**Calculated maximum atomic spin moment and volume per atom of crystals of space group R-3m**

Using rev-vdW-DF2 in VASP, we calculated the maximum atomic spin moment and volume per atom of 12 crystals of space group R-3m, and the results are collected in the table below.

```
crystal   max. spin moment of an atom (μB)  volume per atom (Å³)
Li2Mn3F8                              4.55                 13.20
MnBi2S4                               4.27                 23.39
CdMoCl6                               1.64                 31.77
FeBi2Se4                              3.27                 25.58
FePC                                  1.09                 12.19
NiCl2                                 1.42                 19.48
CoCl2                                 2.48                 19.94
CoBi2Te4                              0.79                 29.02
CuCl2                                 0.50                 19.66
Li2Ni3F8                              1.66                 11.32
MnBi2Se4                              4.24                 26.25
MnBi2Te4                              4.16                 31.58
```

The maximum atomic spin moment spans the range from 0.50 μB for CuCl2 to 4.55 μB for Li2Mn3F8. Plotting the maximum atomic spin moment against the volume per atom for these crystals would give a scatter with no clear trend. Those 4 crystals that contain manganese come out at 4.30 μB for the mean maximum atomic spin moment, and the remaining crystals at 1.61 μB.